## Values of maximum atomic spin moments for crystals of three elements

We calculated maximum atomic spin moments for 10 crystals of three elements. The method was r2SCAN and the program was VASP. The results are collected in the table below. The atomic positions and cell shapes had already been relaxed with PBE. The present calculations start from those structures. The mean atomic mass follows from the formula alone. No calculation of the crystal is needed for it.

| crystal | max. spin moment of an atom (μB) | mean atomic mass (u) |
|---|---|---|
| LiV2O4 (spinel) | 1.42 | 25 |
| YFeO3 (R3c) | 4.14 | 39 |
| Ni2Cu3Ir (P3m1) | 0.77 | 83 |
| TiTaO4 (I4_1md) | 0.74 | 49 |
| ZrCo3P2 (P6/mmm) | 0.43 | 55 |
| MnNi9Pt2 (P4/mmm) | 3.70 | 81 |
| ZnFe2B2 (Cmmm) | 1.58 | 40 |
| KRuO4 (I4_1/a) | 0.54 | 34 |
| NbMnFe4 (P-6m2) | 3.55 | 62 |
| FePt2Re (Pmmm) | 3.15 | 158 |

Of all the crystals here, YFeO3 has the largest maximum atomic spin moment, with 4.14 μB. The smallest maximum atomic spin moment is found for ZrCo3P2, with 0.43 μB. The mean atomic mass does not follow the maximum atomic spin moment in any obvious way. Neither one rises or falls with the other across the table.